**Computed values of effective hole mass, mean nearest-neighbour distance and minimum direct gap for crystals of three elements**

This table presents the effective hole mass, mean nearest-neighbour distance and minimum direct gap of 10 crystals of three elements. The values were computed with revPBE+D3(BJ) using Quantum ESPRESSO.

```
crystal,structure,hole mass (mₑ),mean nearest-neighbour distance (Å),minimum direct gap (eV)
Rb3Ca2Cl7,I4/mmm,2.4,2.8654,5.4
K3Ca2Cl7,I4/mmm,2.3,2.8156,5.3
SiGeO4,Cmmm,1.3,1.8102,3.1
MgZnO2,R-3m,1.2,2.1128,2.4
CdPbI4,P3m1,0.9,3.1177,2.3
MgHgS2,R3m,0.3,2.4582,0.9
InAlN2,R3m,0.4,1.9458,0.9
BeHgS2,R3m,0.4,2.1714,0.9
GaInN2,P3m1,0.2,1.9977,0.4
GaB3P4,P-43m,0.2,2.0231,0.3
```

A larger minimum direct gap is usually accompanied by a larger effective hole mass in this table.